## Density and volume per atom of crystals that contain antimony, calculated values

I computed the density and volume per atom for 11 crystals that contain antimony with PET-OMat-S, using UPET 0.3.1, and collect the results in the following table. The column of mean atomic mass needs no calculation, since the formula determines it. A calculation of this type does not tell me whether a crystal can be made, and some of those listed exist only on paper.

\begin{tabular}{lrrrr}
\hline
crystal & structure & mean atomic mass (u) & density (g/cm³) & volume per atom (Å³) \\
\hline
In2B3Sb3As2 & Cm & 77.7 & 6.07 & 21.2 \\
Ga4Sb2AsP & Cm & 78.5 & 5.03 & 25.9 \\
InCu4Sn2Sb & I4/mmm & 91.0 & 7.51 & 20.1 \\
InAlSb2 & Cm & 96.3 & 6.12 & 26.1 \\
ScGeSbTe4 & Cmme & 107.1 & 5.77 & 30.8 \\
Cs2Mg2BiSb & P4mm & 107.5 & 4.61 & 38.7 \\
AlIn4Sb5 & Cm & 109.5 & 5.17 & 35.2 \\
TaNb3Ge4Bi2Sb2 & I4mm & 117.6 & 9.70 & 20.1 \\
LaPd2Sb2 & P4/nmm & 119.1 & 8.49 & 23.3 \\
Sr2AgAuSb2 & P-6m2 & 120.6 & 6.89 & 29.1 \\
AuSn8Sb & C222 & 126.8 & 7.46 & 28.2 \\
\hline
\end{tabular}

The density ranges from 4.61 g/cm³ for Cs2Mg2BiSb up to 9.70 g/cm³ for TaNb3Ge4Bi2Sb2. In most cases, the crystal with the higher density has the smaller volume per atom. I note an exception in Sr2AgAuSb2 and Ga4Sb2AsP: Sr2AgAuSb2 has the higher density (6.89 g/cm³, against 5.03 g/cm³ for Ga4Sb2AsP), while its volume per atom of 29.1 Å³ is larger than the 25.9 Å³ of Ga4Sb2AsP. I find Sr2AgAuSb2 denser than Ga4Sb2AsP despite its larger volume per atom. This follows from the heavier atoms of Sr2AgAuSb2, with a mean mass of 120.6 u compared with 78.5 u for Ga4Sb2AsP. Although InCu4Sn2Sb and AuSn8Sb have nearly equal densities, 7.51 g/cm³ and 7.46 g/cm³, their volumes per atom of 20.1 Å³ and 28.2 Å³ are clearly different.